# Table of density and volume per atom for crystals of space group Cmcm

None of the numbers below were measured. The density and volume per atom of these 10 crystals of space group Cmcm were calculated with PBE in VASP. The mean atomic mass is simply worked out from the formula, not calculated like the other properties.

| crystal | density (g/cm³) | mean atomic mass (u) | volume per atom (Å³) |
|---|---|---|---|
| PbTe | 8 | 167.4 | 35.80 |
| H | 0 | 1.0 | 15.14 |
| BeB | 2 | 9.9 | 7.36 |
| ScBe | 3 | 27.0 | 16.57 |
| GeI | 4 | 99.8 | 41.42 |
| HfSi2 | 8 | 78.2 | 16.39 |
| NiO | 7 | 37.3 | 9.42 |
| Mg2O3 | 3 | 19.3 | 10.16 |
| PbSe | 8 | 143.1 | 30.18 |
| PbS | 7 | 119.6 | 27.47 |

Here volume per atom and mean atomic mass go hand in hand. Where the volume per atom is larger, the mean atomic mass is usually higher too. Not every crystal fits. H has a volume per atom of 15.14 Å³ and NiO one of 9.42 Å³, so the volume per atom of H is larger. Yet the mean atomic mass of H is lower: 1.0 u against 37.3 u. The 3 crystals that contain lead have a mean volume per atom of 31.15 Å³, compared with 16.64 Å³ for the rest. In PbS 27.47 Å³, PbSe 30.18 Å³, PbTe 35.80 Å³, one element moves down its group while the rest stay the same, and each step raises the volume per atom.

Expect slightly low densities here, since PBE usually gives volumes a little larger than measured.